A table of Poisson's ratio, Debye temperature, minimum optical phonon frequency and shear modulus for crystals that contain titanium

Below are 15 crystals that contain titanium with their Poisson's ratio, Debye temperature, minimum optical phonon frequency and shear modulus, each calculated with MACE-MPA-0 using MACE.

\begin{tabular}{lrrrr}
\hline
crystal & Poisson's ratio & elastic Debye temperature (K) & min. optical phonon at Γ (cm⁻¹) & shear modulus (GPa) \\
\hline
TiNbRu4 (F-43m) & 0.406 & 294.9 & -69.7 & 46 \\
Ti2NiRh (P4/mmm) & 0.402 & 287.6 & 67.7 & 32 \\
LaYTi2O6 (P4/mmm) & 0.336 & 534.1 & -125.9 & 78 \\
TiCo4W (F-43m) & 0.328 & 400.4 & 48.4 & 81 \\
HfTiCrN3 (Imm2) & 0.307 & 510.3 & 121.8 & 97 \\
TiTaN2 (Imm2) & 0.305 & 578.4 & 138.3 & 148 \\
TiMo3N4 (P2/m) & 0.302 & 704.5 & 51.0 & 170 \\
Ba2TiRuO6 (C2/m) & 0.302 & 440.7 & -250.6 & 63 \\
HfTi2NbO8 (Cmm2) & 0.299 & 540.6 & 70.8 & 80 \\
TiAlRu (I4mm) & 0.296 & 441.5 & 157.4 & 70 \\
ZrHf2TiN4 (P2/m) & 0.281 & 541.7 & 85.4 & 136 \\
HfTi2SiO8 (C2/m) & 0.269 & 687.3 & -162.9 & 117 \\
Sr3HfTi2O9 (P-3m1) & 0.249 & 584.8 & -45.7 & 101 \\
TiNbSi2Ge2 (C2) & 0.234 & 564.3 & 132.1 & 112 \\
TiMnSbAs (P3m1) & 0.211 & 334.1 & 132.1 & 48 \\
\hline
\end{tabular}

The shear modulus and the Debye temperature tend to move in the same direction here, so crystals with a higher shear modulus generally have a higher Debye temperature. The trend does not hold for ZrHf2TiN4 and Sr3HfTi2O9. With 136 GPa against 101 GPa, ZrHf2TiN4 has the higher shear modulus, and still its Debye temperature, at 541.7 K, is lower than that of Sr3HfTi2O9, at 584.8 K. A second exception is TiCo4W against LaYTi2O6: TiCo4W has the higher shear modulus (81 GPa against 78 GPa), yet its Debye temperature of 400.4 K is lower than the 534.1 K of LaYTi2O6. Crystals that contain nitrogen, 4 in this table, average 138 GPa in shear modulus, while the others average 75 GPa.

A word on reading the phonon table: frequencies are imaginary wherever a negative number is shown, and that tells us the structure is unstable in this form.